Listed below are 16 crystals of space group P2_1/c that contain sulfur together with their density and lattice parameter a. The values come from PET-OMAD-S calculations performed in UPET. Of the quantities listed, the mean atomic mass is the one determined by the formula and not by the calculations.

```
crystal    density (g/cm³)  mean atomic mass (u)  a (Å)
BaSnS2               4.703                 80.04   6.06
FeSbS                7.268                 69.89   5.97
Na2Zn2S3             3.069                 38.99   6.89
RuSbS                7.814                 84.96   6.18
HfS2                 6.928                 80.87   5.97
TaInSe2S2            6.779                 86.31   6.29
Ba2ZrHfS6            5.070                 73.67   6.93
Ca2ZrSnS6            3.711                 48.25   6.50
ZrHfS4               5.091                 66.33   6.79
ZrS2                 4.343                 51.78   6.03
FeTeS                7.132                 71.83   5.82
WS2                  8.211                 82.65   6.09
PdSeS                5.965                 72.48   5.66
Pt5S4               12.392                122.63   6.42
OsSbS               10.390                114.68   6.22
MgBeS4               2.798                 26.93   5.76
```

- In this set of crystals, the lattice parameter a shows no clear dependence on the mean atomic mass.
- The largest lattice parameter a in the table belongs to Ba2ZrHfS6 (6.93 Å), and the smallest to PdSeS (5.66 Å).
- Averaged over the 4 crystals that contain zirconium, the lattice parameter a is 6.56 Å. The remaining crystals average 6.11 Å.